# Computed volume per atom and density of crystals that contain tellurium

The table below lists the volume per atom and density of 8 crystals that contain tellurium, calculated with PBEsol in VASP 6.6.1.

```
crystal             volume per atom (Å³)  density (g/cm³)
AlGaTeS2 (Pmm2)                   24.990             3.83
Cs2Te (P6_3/mmc)                  46.195             4.71
ZnCd3TeSe2S (Cm)                  27.172             5.50
GaInTe3 (P6_3/mmc)                31.472             5.99
MgHg2Te2S (Imm2)                  30.485             6.47
PtSnTe2S2 (P2/m)                  24.283             7.22
Cr2SbTe (P-6m2)                   19.910             7.37
TaWTe3S (Pm)                      24.005             8.99
```

As a rule, where the density was higher, the volume per atom was smaller. The trend did not hold for GaInTe3 compared with AlGaTeS2. Although GaInTe3 had the higher density (5.99 g/cm³ versus 3.83 g/cm³), its volume per atom (31.472 Å³) was larger than that of AlGaTeS2 (24.990 Å³). GaInTe3 was the denser of the two even though its volume per atom was larger. Its atoms were heavier on average, 113.47 u against 57.69 u for AlGaTeS2, and since density is mean atomic mass over volume per atom, this accounted for the difference.